For 7 crystals of two elements, the table gives the volume per atom and density as calculated with PET-OMAD-S in UPET 0.3.1. The column for mean atomic mass comes from the formula alone.

```
crystal,structure,volume per atom (Å³),density (g/cm³),mean atomic mass (u)
MoP,P6_3/mmc,14.10,7.476,63.46
AgPt3,I4/mmm,15.31,18.790,173.28
ZrNi,Pnma,16.08,7.738,74.96
Ti2In,I4/mmm,18.14,6.425,70.18
Si3Ge5,P3m1,21.59,4.301,55.93
SiSe2,P3_221,24.70,4.168,62.01
Te2Se7,P1,25.54,5.837,89.78
```

Most crystals that have a larger volume per atom show a lower density. One departure is seen for AgPt3, whose volume per atom of 15.31 Å³ is larger than the 14.10 Å³ of MoP, while its density of 18.790 g/cm³ is higher than the 7.476 g/cm³ of MoP. AgPt3 is denser than MoP even though its volume per atom is larger. The reason is that its atoms are heavier on average: 173.28 u against 63.46 u. Of all crystals in the table, Te2Se7 has the largest volume per atom (25.54 Å³) and MoP the smallest (14.10 Å³).